# Point defects in crystals that contain niobium compared by outward shift of the neighbours, maximum shift of a host atom and defect formation energy

For 12 point defects in crystals that contain niobium, the following table gives the outward shift of the neighbours, maximum shift of a host atom and defect formation energy. All values were calculated with SevenNet-l3i5, using SevenNet 0.13.0.

<table>
<tr><th>crystal</th><th>crystal structure</th><th>defect</th><th>mean outward shift of neighbours (Å)</th><th>max. shift of a host atom (Å)</th><th>defect formation energy (eV)</th></tr>
<tr><td>Hf2TiNbO8</td><td>C2/m</td><td>O vacancy (next to 1 Hf, 1 Nb and 1 Ti), cell of 35 atoms</td><td>-0.205</td><td>0.317</td><td>5.656</td></tr>
<tr><td>Sr2NbRuO6</td><td>I4/m</td><td>O vacancy (6-fold site), cell of 29 atoms</td><td>-0.040</td><td>0.148</td><td>4.632</td></tr>
<tr><td>Ti2NbN3</td><td>I4/mmm</td><td>N vacancy (next to 4 Nb and 2 Ti), cell of 29 atoms</td><td>-0.024</td><td>0.046</td><td>1.494</td></tr>
<tr><td>TaNbVN3</td><td>P3m1</td><td>Ta-on-V antisite, cell of 24 atoms</td><td>0.002</td><td>0.058</td><td>-1.493</td></tr>
<tr><td>NbN</td><td>NiAs type</td><td>Nb vacancy, cell of 35 atoms</td><td>0.034</td><td>0.042</td><td>0.319</td></tr>
<tr><td>NbWSi4</td><td>C2/m</td><td>Si-on-W antisite, cell of 36 atoms</td><td>0.068</td><td>0.097</td><td>3.007</td></tr>
<tr><td>Ta3Nb2C5</td><td>R-3m</td><td>Ta vacancy (site 2 of 2), cell of 39 atoms</td><td>0.073</td><td>0.079</td><td>4.269</td></tr>
<tr><td>Y2TaNbO8</td><td>P2</td><td>O vacancy (site 4 of 4), cell of 23 atoms</td><td>0.090</td><td>0.114</td><td>6.090</td></tr>
<tr><td>NbS2</td><td>–</td><td>S vacancy, sheet, cell of 35 atoms</td><td>0.098</td><td>0.119</td><td>2.019</td></tr>
<tr><td>TaNbO5</td><td>Pm</td><td>O vacancy (next to 1 Nb and 2 Ta), cell of 27 atoms</td><td>0.122</td><td>0.196</td><td>5.385</td></tr>
<tr><td>NbSiC2</td><td>R3m</td><td>Si vacancy, cell of 27 atoms</td><td>0.441</td><td>0.482</td><td>4.161</td></tr>
<tr><td>YNbO4</td><td>P2_1</td><td>Nb vacancy, cell of 23 atoms</td><td>0.493</td><td>1.662</td><td>13.633</td></tr>
</table>

Crystals with a higher defect formation energy mostly have a larger maximum shift of a host atom as well. The tendency has exceptions. One is the O vacancy in Y2TaNbO8, which has a higher defect formation energy than the Si vacancy in NbSiC2 (6.090 eV against 4.161 eV) but a maximum shift of a host atom of 0.114 Å, smaller than the 0.482 Å of the Si vacancy in NbSiC2. The largest maximum shift of a host atom in the table belongs to the Nb vacancy in YNbO4, at 1.662 Å, and the smallest to the Nb vacancy in NbN, at 0.042 Å.